The table below lists the work function and density of states near the Fermi level of 6 single layers. All values were calculated with PBEsol in GPAW. Structures were relaxed with LDA first, and the properties were then calculated on those fixed structures with a different method.

| crystal | work function (eV) | DOS within 0.2 eV of the Fermi level (states/eV per atom) |
|---|---|---|
| NiClO | 5.820 | 0.74 |
| TaVSnS6 | 5.580 | 0.53 |
| TaVPtS6 | 5.251 | 0.52 |
| HfPtSe10 | 5.279 | 0.36 |
| TaVPdS6 | 5.369 | 0.60 |
| TiClO | 5.117 | 0.47 |

Crystals with a higher density of states near the Fermi level tend to have a larger work function as well, though the trend has exceptions. There are exceptions, TaVPtS6 among them. Its density of states near the Fermi level (0.52 states/eV per atom) is higher than that of HfPtSe10 (0.36 states/eV per atom), while its work function (5.251 eV) is smaller than that of HfPtSe10 (5.279 eV). The highest density of states near the Fermi level in the table belongs to NiClO, at 0.74 states/eV per atom. At the other end, HfPtSe10 has the lowest density of states near the Fermi level, at 0.36 states/eV per atom.